Using SIESTA, the band gaps of 7 crystals of space group R-3 were calculated with PBEsol. The results are set out in the table below. The calculations use structures that had previously been relaxed with PBE. Note the difference in kind: the mean atomic mass comes from the formula, not from the calculations.

```
crystal,mean atomic mass (u),band gap (eV)
CdSnS3,65.5,0.207
ScFeO3,29.8,1.143
Li2NbBiO6,41.2,1.146
MgTiO3,24.0,3.552
La4Zr3O12,53.8,3.880
Sc3GaO6,30.1,4.128
LiTaO3,47.2,4.396
```

In this table, band gap and mean atomic mass show no clear relation to each other. Of all the crystals listed, LiTaO3 has the largest band gap (4.396 eV) and CdSnS3 the smallest (0.207 eV).

As a rule, band gaps from PBEsol fall below the measured values.